Crystals of space group P3m1 that contain nitrogen: effective electron masses

The table lists the effective electron masses of 11 crystals of space group P3m1 that contain nitrogen, calculated with PBE in GPAW 26.7.0. The geometries come from an earlier relaxation with LDA. Mean atomic masses are obtained from the formulas, independently of any calculation.

| crystal | mean atomic mass (u) | electron mass (mₑ) |
|---|---|---|
| ScAl2GaN4 | 28.08 | 0.901 |
| ScAlInN3 | 38.13 | 0.550 |
| YScGaN3 | 40.93 | 0.349 |
| ScAl2InN4 | 33.72 | 0.299 |
| AlGa2N3 | 34.74 | 0.216 |
| ScInN2 | 46.95 | 0.212 |
| InBN2 | 38.41 | 0.188 |
| InAlN2 | 42.45 | 0.156 |
| YGaBiN3 | 68.27 | 0.151 |
| GaInN2 | 53.14 | 0.071 |
| AlGaIn4N6 | 53.34 | 0.065 |

In the table, ScAl2GaN4 has the largest effective electron mass, at 0.901 mₑ, and AlGaIn4N6 has the smallest effective electron mass, at 0.065 mₑ. Crystals with a larger effective electron mass mostly have a lower mean atomic mass. An exception: ScAlInN3, with a larger effective electron mass than ScAl2InN4 (0.550 mₑ against 0.299 mₑ), has a mean atomic mass of 38.13 u, which is higher than the 33.72 u of ScAl2InN4.